Point defects in crystals that contain sulfur: calculated maximum shift of a host atom and defect formation energy

For 8 point defects in crystals that contain sulfur, we calculated the maximum shift of a host atom and defect formation energy with PET-MAD-S 1.6, using UPET, and the results are collected in the table below.

```
crystal    crystal structure                                      defect  max. shift of a host atom (Å)  defect formation energy (eV)
Hf2S                P6_3/mmc            C interstitial, cell of 25 atoms                          0.089                         −1.86
CdHgSeS                  R3m            H interstitial, cell of 29 atoms                          0.689                          0.58
TiS                NiAs type            S interstitial, cell of 37 atoms                          1.046                          2.44
Cu2ZnSnS4                I-4  Cu vacancy (site 1 of 2), cell of 31 atoms                          0.073                          0.68
ZnS                   P6_3mc            S interstitial, cell of 37 atoms                          0.986                          4.37
Ni3S4                  Fd-3m            S interstitial, cell of 29 atoms                          0.872                          3.16
CdZnS2                P6_3mc            S interstitial, cell of 33 atoms                          1.168                          1.49
CuAsS                   Pnma         Cu-on-As antisite, cell of 24 atoms                          0.227                          0.70
```

Of all the entries, the S interstitial in CdZnS2 reaches the largest maximum shift of a host atom, 1.168 Å, whereas the Cu vacancy in Cu2ZnSnS4 shows the smallest, 0.073 Å. In general, the maximum shift of a host atom is larger where the defect formation energy is higher, although the trend is not strict. Compare the S interstitial in ZnS with the S interstitial in CdZnS2. The defect formation energy is higher for the S interstitial in ZnS (4.37 eV against 1.49 eV), but the maximum shift of a host atom of the S interstitial in ZnS is smaller (0.986 Å against 1.168 Å). Each defect is taken as neutral, and its energy refers to exchange of atoms with the pure elements.